### Films that contain iron: net spin moment per atom and work function

The following table contains calculated values: the net spin moment per atom and work function of 8 films that contain iron, obtained with RPBE in SIESTA. Before the present calculations, all structures were relaxed with PBE.

```
crystal,crystal structure,film,net moment per atom (μB),work function (eV)
FeCoNi(100),Imm2,3.7 Å,1.8,3.8
FeCo5Ru(100),–,"8 Å, Ru at the surface",1.8,4.0
MnFeCo5(100),–,"8 Å, Mn at the surface",2.2,3.4
Fe2Co5(100),–,"8 Å, Fe at the surface",2.0,3.7
FeNi(010),P4/mmm,3.6 Å,1.9,4.0
Fe4Ni3(110),C2/m,11.8 Å,1.8,4.1
FeCo(010),Cmmm,4.0 Å,2.4,4.5
Fe3Co2Ni(010),Cmmm,11.7 Å,2.1,4.2
```

For this set, the work function and the net spin moment per atom appear to be unrelated. The work function is largest for FeCo(010), at 4.5 eV, and smallest for MnFeCo5(100), at 3.4 eV.